For 14 films that contain oxygen, the surface energy and mean nearest-neighbour distance given below were calculated with MACE-MPA-0+D3(BJ) using MACE 0.3.16.

| crystal | crystal structure | film | surface energy (J/m²) | mean nearest-neighbour distance (Å) |
|---|---|---|---|---|
| ZnSnO3(10-11) | R-3 | 8.8 Å | 1.9 | 2.00 |
| TiO2(001) | I4_1/amd | 4.8 Å | 1.3 | 1.93 |
| TaInO4(001) | P2/c | 10.4 Å | 1.5 | 1.96 |
| Al2Ga2SiO8(001) | C2/m | 22.5 Å | 1.8 | 1.81 |
| ZnCdO2(010) | Pmc2_1 | 18.0 Å | 1.0 | 2.03 |
| La2Si3N4O3(100) | P-42_1m | 11.7 Å | 2.4 | 1.78 |
| InCuO2(11-20) | P6_3/mmc | 8.3 Å | 1.1 | 1.92 |
| MgO(11-20) | wurtzite | 8.3 Å | 1.7 | 1.94 |
| LaLuO3(11-20) | P3m1 | 7.5 Å | 1.4 | 2.19 |
| ScAlO3(001) | C2/m | 12.8 Å | 1.3 | 1.92 |
| MgSiO3(001) | C2/c | 9.8 Å | 1.3 | 1.69 |
| CdSeO4(100) | Pmn2_1 | 9.9 Å | 0.6 | 1.77 |
| Y2O3(0001) | P-3m1 | 11.6 Å | 1.1 | 2.28 |
| HfO2(100) | P4_2/nmc | 5.3 Å | 2.0 | 2.14 |

The mean nearest-neighbour distance does not follow the surface energy in any clear way here. Averaged over the 3 crystals that contain silicon, the surface energy is 1.8 J/m². For the remaining crystals the mean is 1.4 J/m².